### Computed volume per atom and minimum direct gap for a set of crystals that contain lead

Here we look at 7 crystals that contain lead. Their volume per atom and minimum direct gap, as listed below, are results of calculations with PBE, performed in VASP. The mean atomic mass given in the table is not a result of the calculations. It follows directly from the chemical formula.

```json
[
  {"crystal": "Nb2PbO6 (R3)", "volume per atom (Å³)": 14.26, "minimum direct gap (eV)": 2.8, "mean atomic mass (u)": 54.33},
  {"crystal": "CaZr8Pb7O24 (Pm-3m)", "volume per atom (Å³)": 14.62, "minimum direct gap (eV)": 2.5, "mean atomic mass (u)": 65.11},
  {"crystal": "WPbO4 (I4_1/a)", "volume per atom (Å³)": 15.69, "minimum direct gap (eV)": 3.4, "mean atomic mass (u)": 75.84},
  {"crystal": "W2Pb6Br3ClO10 (Amm2)", "volume per atom (Å³)": 20.07, "minimum direct gap (eV)": 2.6, "mean atomic mass (u)": 93.00},
  {"crystal": "SnPb4Se5 (R-3m)", "volume per atom (Å³)": 29.61, "minimum direct gap (eV)": 0.2, "mean atomic mass (u)": 134.24},
  {"crystal": "Pb4Te2SeS (C2/m)", "volume per atom (Å³)": 31.79, "minimum direct gap (eV)": 0.7, "mean atomic mass (u)": 149.38},
  {"crystal": "HgPb4S5 (I-4m2)", "volume per atom (Å³)": 34.50, "minimum direct gap (eV)": 1.0, "mean atomic mass (u)": 118.97}
]
```

Among these crystals, the volume per atom is largest for HgPb4S5 and smallest for Nb2PbO6, with values of 34.50 Å³ and 14.26 Å³ respectively. Broadly speaking, the volume per atom increases with the mean atomic mass in this set, so that a higher mean atomic mass generally means a larger volume per atom. Not every crystal fits this picture. For SnPb4Se5 the mean atomic mass is 134.24 u, which is higher than the 118.97 u of HgPb4S5, but for HgPb4S5 the volume per atom is 34.50 Å³, and that of SnPb4Se5, 29.61 Å³, is smaller. It is useful to divide the table into two groups. For the 4 crystals that contain oxygen, the mean volume per atom is 16.16 Å³. For the other crystals it is 31.97 Å³.

It should be kept in mind that such calculations cannot show whether every one of these crystals can be made, and some of them exist only on paper.